For 11 crystals of space group P4/nmm that contain phosphorus, the degree of spin polarisation near the Fermi level, net spin moment per atom and density of states near the Fermi level were calculated with PBEsol using VASP 6.6.1. The results are given in the table. The mean atomic mass is not a calculated result but follows directly from the chemical formula.

```
crystal,degree of spin polarisation (%),net moment per atom (μB),mean atomic mass (u),DOS within 0.2 eV of the Fermi level (states/eV per atom)
LaCrPO,11.7,0.53,59,0.369
GdFePO,2.4,1.74,65,0.412
LaMnPS,2.1,0.42,64,0.525
NaMnP,35.6,0.42,36,0.528
BaMnPF,73.6,0.32,61,0.589
LaCoPS,13.5,0.09,65,0.661
RbMnP,50.8,0.54,57,0.812
CsMnP,52.4,0.56,73,0.877
Li2CeP2,86.7,0.18,43,1.413
NdFePO,82.3,0.71,62,1.807
SmPTe,86.3,1.76,103,3.472
```

The degree of spin polarisation near the Fermi level ranges from 2.1 % for LaMnPS to 86.7 % for Li2CeP2. For most pairs of crystals in the table, the one with the higher degree of spin polarisation near the Fermi level also has the higher density of states near the Fermi level. One deviation concerns LaCrPO and LaMnPS: with 11.7 % against 2.1 %, LaCrPO has the higher degree of spin polarisation near the Fermi level, yet its density of states near the Fermi level, 0.369 states/eV per atom, is lower than the 0.525 states/eV per atom of LaMnPS. A further exception is BaMnPF: its degree of spin polarisation near the Fermi level of 73.6 % is higher than that of RbMnP (50.8 %), yet its density of states near the Fermi level of 0.589 states/eV per atom is lower than that of RbMnP (0.812 states/eV per atom). For the 3 crystals that contain lanthanum, the mean degree of spin polarisation near the Fermi level is 9.1 %. For the remaining crystals it is 58.8 %.

Whether each of these crystals can be made is not determined by these calculations, and some are known only on paper.